For 7 crystals of space group I4/mmm, mean nearest-neighbour distance, formation energy and density were computed using r2SCAN in VASP 6.6.1, and the results are collected below. The column for mean atomic mass is taken from the formula of each crystal.

```
crystal     mean nearest-neighbour distance (Å)  mean atomic mass (u)  formation energy (eV/atom)  density (g/cm³)
W3Ge4                                    2.6490                120.29                       0.114            13.20
Na2SnBi5                                 3.4444                151.20                      −0.095             8.53
Zn2CdO3                                  2.1047                 48.53                      −1.375             7.27
Al3Co4                                   2.4601                 45.24                      −0.270             6.22
Ge3Te2Se                                 2.8751                 92.01                      −0.023             6.07
Co2Ni3Si10                               2.2980                 38.32                      −0.422             5.03
Ti4CN2                                   2.0817                 33.07                      −1.494             4.97
```

Broadly, where the density is higher, the mean atomic mass is higher too. Compare W3Ge4 with Na2SnBi5. The density of W3Ge4 is 13.20 g/cm³, that of Na2SnBi5 8.53 g/cm³, and yet the mean atomic mass of W3Ge4 (120.29 u) is lower than that of Na2SnBi5 (151.20 u). Density is mean atomic mass over volume per atom. For Na2SnBi5 the atoms are heavier, but the volume per atom is 29.4 Å³ against 15.1 Å³ for W3Ge4. This larger volume makes Na2SnBi5 the less dense crystal. Between Ti4CN2 (4.97 g/cm³) and W3Ge4 (13.20 g/cm³) lies the whole spread of density in this table.